Here we look at 6 crystals of four elements. For each one, MS1 calculations in VASP gave the effective electron mass, band gap and effective hole mass shown in the table. Before these calculations, the structures had been relaxed with a different method, HSE06.

| crystal | structure | electron mass (mₑ) | band gap (eV) | hole mass (mₑ) |
|---|---|---|---|---|
| Cd2SiSnP4 | I-4 | 0.141 | 1.67 | 0.343 |
| ZrSnPb2O6 | Pmm2 | 0.353 | 2.99 | 1.016 |
| LaLu3Al4O12 | Im-3m | 0.478 | 3.55 | 0.765 |
| BaHfAl2O6 | R32 | 0.559 | 3.56 | 1.039 |
| BaTiAl2O6 | R32 | 0.980 | 1.94 | 1.036 |
| BaZrAl2O6 | R32 | 1.253 | 3.56 | 1.040 |

BaZrAl2O6 has the largest effective hole mass, 1.040 mₑ, and Cd2SiSnP4 the smallest, 0.343 mₑ. As a rule, the larger the effective hole mass, the larger the effective electron mass, though not without exceptions.

An exception is ZrSnPb2O6: its effective hole mass is larger than that of LaLu3Al4O12 (1.016 mₑ against 0.765 mₑ), yet its effective electron mass is smaller (0.353 mₑ against 0.478 mₑ). ZrSnPb2O6 and BaTiAl2O6 have nearly the same effective hole mass (1.016 mₑ and 1.036 mₑ), but their effective electron mass differs clearly: 0.353 mₑ against 0.980 mₑ. The 3 crystals that contain barium have a mean effective hole mass of 1.038 mₑ, the others one of 0.708 mₑ.

Not all of these crystals may be possible to make, and calculations of this kind cannot decide that. Some exist only on paper.